The following table holds the ionisation energy, mean nearest-neighbour distance and minimum direct gap of 6 sheets that contain bismuth. The values come from calculations in VASP with rev-vdW-DF2.

```
crystal                        form  ionisation energy (eV)  mean nearest-neighbour distance (Å)  minimum direct gap (eV)
GeBi2Te4                   2 layers                   5.038                               3.0442                    0.612
Bi2Sb2Te5Se                3 layers                   5.097                               3.0439                    0.268
Ge2Bi3SbTe8            single layer                   5.306                               3.0110                    1.018
BiSb3Te2Se4                3 layers                   5.447                               2.8773                    0.410
Bi2S3        turned 180°, S over Bi                   6.296                               2.7896                    0.782
BiBrO                  single layer                   7.460                               2.6235                    2.848
```

Sorted by mean nearest-neighbour distance, the crystals appear in exactly the reverse order of their sorting by ionisation energy, without exception. The ionisation energy ranges from 5.038 eV for GeBi2Te4 to 7.460 eV for BiBrO.